This table gives calculated minimum direct gap and mean nearest-neighbour distance for 11 crystals of four elements. The method is PBE, and the program is GPAW 26.7.0. The column of mean atomic masses is derived from the formulas rather than computed.

| crystal | structure | mean atomic mass (u) | minimum direct gap (eV) | mean nearest-neighbour distance (Å) |
|---|---|---|---|---|
| Cs4TaBiBr12 | P-3m1 | 104 | 1.117 | 2.923 |
| Ge2Sb2Te3Se2 | Cm | 103 | 0.313 | 2.724 |
| NaBiI2F2 | P4mm | 87 | 1.553 | 2.718 |
| Rb2Na2Se3S3 | Cm | 55 | 0.471 | 2.635 |
| AlGa3InAs5 | Cm | 73 | 0.184 | 2.506 |
| LiZrCuS3 | Cmcm | 43 | 0.520 | 2.412 |
| MgCdPb2O6 | R3 | 65 | 0.426 | 2.153 |
| LaScSb2O6 | R3m | 52 | 3.573 | 2.040 |
| HfZn2SnO6 | R3 | 52 | 2.547 | 2.018 |
| SiGe2SnO8 | P2 | 35 | 1.853 | 1.857 |
| Pt3PO4F3 | R3 | 67 | 0.630 | 1.818 |

As a rule, though not without exceptions, a higher mean atomic mass goes with a larger mean nearest-neighbour distance in this table. Compare Pt3PO4F3 with LiZrCuS3: a higher mean atomic mass for Pt3PO4F3 (67 u against 43 u) comes with a smaller mean nearest-neighbour distance (1.818 Å against 2.412 Å). The largest mean nearest-neighbour distance belongs to Cs4TaBiBr12 (2.923 Å), the smallest mean nearest-neighbour distance to Pt3PO4F3 (1.818 Å).